Calculated minimum direct gap and electron affinity of films that contain oxygen

So far, 9 films that contain oxygen have been calculated with BLYP in Quantum ESPRESSO 7.5, and their minimum direct gap and electron affinity are listed in the table. These results rest on structures relaxed earlier with PBE.

| crystal | crystal structure | film | minimum direct gap (eV) | electron affinity (eV) |
|---|---|---|---|---|
| AlGaO3(0001) | – | 9 Å, Ga at the surface | 3.50 | 2.913 |
| Al2GaBiO6(0001) | – | 9 Å, Bi at the surface | 3.29 | 1.029 |
| LaYO3(11-20) | P3m1 | 9.5 Å | 2.99 | 1.198 |
| ZrO2(100) | P4_2/nmc | 5.4 Å | 2.60 | 2.205 |
| BiVO4(110) | I4_1/amd | 10.5 Å | 2.57 | 4.973 |
| ScAl2GaO6(0001) | – | 9 Å, Sc at the surface | 2.48 | 1.266 |
| LuYO3(11-20) | P3m1 | 5.4 Å | 2.42 | 1.548 |
| YAl2GaO6(0001) | – | 9 Å, Y at the surface | 1.23 | 1.063 |
| Rb2O(11-20) | R-3m | 10.7 Å | 0.37 | 1.676 |

Across these crystals, electron affinity does not follow minimum direct gap in any obvious way. Similar minimum direct gaps do not mean similar electron affinities, as ZrO2(100) and BiVO4(110) show with 2.60 eV and 2.57 eV against 2.205 eV and 4.973 eV.